For 11 crystals of space group P3m1, the formation energy, density and volume per atom listed here were obtained from calculations with PBEsol, carried out in VASP 6.6.1.

```
crystal       formation energy (eV/atom)  density (g/cm³)  volume per atom (Å³)
AgRh2Ru                            0.209             12.1                14.240
Hf3Ti3Si2C4                       −0.902              8.3                13.026
Zn3CdTe2Se2                       −0.457              5.6                26.577
Si2Pb                              0.364              5.6                25.930
ScAgO2                            −1.948              5.1                14.948
SiGe4Sn                            0.056              5.0                24.139
Al2GaSbAs2N2                      −0.070              4.7                18.567
SiGe3                              0.020              4.7                21.953
AlAsN2                            −0.274              3.9                13.683
ScGaAsP                           −0.557              3.8                24.245
Mg4CdS5                           −1.259              2.7                22.971
```

The volume per atom ranges from 13.026 Å³ for Hf3Ti3Si2C4 to 26.577 Å³ for Zn3CdTe2Se2. The formation energy and the volume per atom do not appear to be related in any systematic way here. Whether each of these crystals can actually be prepared is not established by such calculations. Some are known only as theoretical structures.